# Table of maximum gap near the Fermi level and substitution energy for point defects in crystals that contain germanium

For 11 point defects in crystals that contain germanium, the table gives the maximum gap near the Fermi level and substitution energy as calculated with r2SCAN+rVV10 in the unnamed code.

| crystal | crystal structure | defect | max. gap near the Fermi level (eV) | substitution energy (eV) |
|---|---|---|---|---|
| GeO2 | P4_12_12 | Ag-doped, cell of 24 atoms | 1.8 | 8.273 |
| GeSnBi4Te8 | C2/m | Br-doped, cell of 28 atoms | 0.7 | −0.197 |
| ZnAg2GeTe4 | I-4 | Si-doped, cell of 32 atoms | 0.5 | −0.102 |
| Mg2GeO4 | spinel | Cd-doped, cell of 56 atoms | 3.6 | 4.314 |
| PdGeS3 | C2/m | Ga-doped, cell of 30 atoms | 1.2 | −0.001 |
| Al6Ge5 | R-3c | Zn-doped, cell of 44 atoms | 0.6 | 0.416 |
| GeSe | Pnma | Co-doped, cell of 32 atoms | 0.7 | 0.780 |
| GeBi2Te4 | R-3m | Hg-doped, cell of 28 atoms | 0.9 | 0.915 |
| GeSe2 | I-42d | S-doped, cell of 48 atoms | 1.8 | −0.232 |
| Ge | P4_32_12 | Zn-doped, cell of 48 atoms | 0.3 | 1.393 |
| GeS2 | P4_2/nmc | Br-doped, cell of 24 atoms | 1.0 | 1.072 |

Highest value of maximum gap near the Fermi level: Cd-doped Mg2GeO4, 3.6 eV. Lowest value: Zn-doped Ge, 0.3 eV. For these crystals, the maximum gap near the Fermi level gives no clear indication of the substitution energy.

The energies listed are those of neutral defects, where atoms are exchanged with the pure elements.